We calculated outward shift of the neighbours, maximum shift of a host atom and defect formation energy for 20 point defects in crystals that contain sulfur. The method was PBE+D3(BJ), and the program was VASP.

\begin{tabular}{lrrrrr}
\hline
crystal & crystal structure & defect & mean outward shift of neighbours (Å) & max. shift of a host atom (Å) & defect formation energy (eV) \\
\hline
Ti2SeS3 & P3m1 & Ti vacancy (next to 6 S), cell of 23 atoms & -0.383 & 0.5 & 5.509 \\
TiSnTe2S2 & P3m1 & Te vacancy (next to 3 Sn), cell of 23 atoms & -0.200 & 0.4 & 0.131 \\
Sb2TeSeS & R3m & Se vacancy, cell of 34 atoms & -0.173 & 0.3 & 1.771 \\
VWSe2S2 & P3m1 & Se vacancy (next to 3 W), cell of 23 atoms & -0.059 & 0.1 & 2.924 \\
Pt2Sn2SeS7 & P3m1 & Sn vacancy (next to 6 S), cell of 35 atoms & -0.057 & 0.6 & 5.367 \\
W2SeS3 & P3m1 & W vacancy (next to 3 S and 3 Se), cell of 23 atoms & -0.040 & 0.1 & 5.365 \\
TiS2 & CdI2 type & Ti vacancy, +3\% biaxial strain in the (0001) plane, cell of 26 atoms & -0.012 & 0.1 & 3.236 \\
WMoSe2S2 & P3m1 & Mo-on-W antisite, cell of 24 atoms & -0.003 & 0.0 & -0.300 \\
TaWSe2S2 & P3m1 & W vacancy, cell of 23 atoms & 0.014 & 0.1 & 5.234 \\
NbWS4 & Pmmn & Nb vacancy, cell of 23 atoms & 0.027 & 0.1 & 6.476 \\
HfSnS4 & P-3m1 & Sn-on-Hf antisite, cell of 24 atoms & 0.036 & 0.0 & 4.063 \\
SiSnSe2S2 & Pm & S vacancy (next to 1 Si and 2 Sn), cell of 23 atoms & 0.041 & 0.7 & 1.609 \\
TiPt2Se4S2 & P3m1 & Ti vacancy, cell of 35 atoms & 0.043 & 0.2 & 5.274 \\
Pt3Se5S & P3m1 & Pt vacancy (site 2 of 3), cell of 35 atoms & 0.044 & 0.2 & 2.658 \\
TaMo3Te2S6 & P-6m2 & Ta-on-Mo antisite (next to 6 Te), cell of 36 atoms & 0.056 & 0.1 & 0.057 \\
HfSnSe3S & P3m1 & Se vacancy (site 3 of 3), cell of 23 atoms & 0.058 & 0.1 & 3.738 \\
Sn4TeSe3S4 & P3m1 & Sn-on-S antisite (site 3 of 4), cell of 36 atoms & 0.083 & 0.2 & 1.515 \\
TiSeS & P-3m1 & Se vacancy, cell of 23 atoms & 0.091 & 0.1 & 2.905 \\
Pt4Se5S3 & P3m1 & Pt vacancy (site 2 of 4), cell of 35 atoms & 0.095 & 0.2 & 3.075 \\
Hf2TeSe2S & P3m1 & Hf vacancy (next to 3 S and 3 Se), cell of 23 atoms & 0.105 & 0.6 & 6.556 \\
\hline
\end{tabular}

In these data, the maximum shift of a host atom does not follow the outward shift of the neighbours in any clear way.